Ionisation energy and minimum direct gap in films with (11-20) faces

For 9 films with (11-20) faces, the ionisation energy and minimum direct gap given below were calculated with HSEsol using VASP 6.6.1. All structures are those obtained by prior relaxation with PBE.

<table>
<tr><th>crystal</th><th>crystal structure</th><th>film</th><th>ionisation energy (eV)</th><th>minimum direct gap (eV)</th></tr>
<tr><td>CdHgSeS(11-20)</td><td>P3m1</td><td>8.6 Å</td><td>6.38</td><td>1.94</td></tr>
<tr><td>HgCdSe2(11-20)</td><td>P3m1</td><td>4.4 Å</td><td>6.34</td><td>2.51</td></tr>
<tr><td>HgZnTe2(11-20)</td><td>P3m1</td><td>9.0 Å</td><td>5.80</td><td>1.83</td></tr>
<tr><td>In3SbAsP(11-20)</td><td>P3m1</td><td>6.6 Å</td><td>5.37</td><td>1.20</td></tr>
<tr><td>Cd2TeSe(11-20)</td><td>P3m1</td><td>6.8 Å</td><td>6.21</td><td>2.41</td></tr>
<tr><td>Y3C2I(11-20)</td><td>P-3m1</td><td>7.5 Å</td><td>3.17</td><td>1.13</td></tr>
<tr><td>CuAgCl2(11-20)</td><td>P3m1</td><td>3.9 Å</td><td>6.32</td><td>2.96</td></tr>
<tr><td>Al2PN(11-20)</td><td>P3m1</td><td>7.0 Å</td><td>5.84</td><td>2.33</td></tr>
<tr><td>CsNaF2(11-20)</td><td>R-3m</td><td>3.8 Å</td><td>7.21</td><td>6.31</td></tr>
</table>

The largest minimum direct gap, 6.31 eV, belongs to CsNaF2(11-20), the smallest, 1.13 eV, to Y3C2I(11-20). The ionisation energy broadly follows the minimum direct gap: crystals whose minimum direct gap is larger mostly have a higher ionisation energy. Although the minimum direct gap of Cd2TeSe(11-20) is larger than that of CdHgSeS(11-20) (2.41 eV against 1.94 eV), its ionisation energy is lower (6.21 eV against 6.38 eV).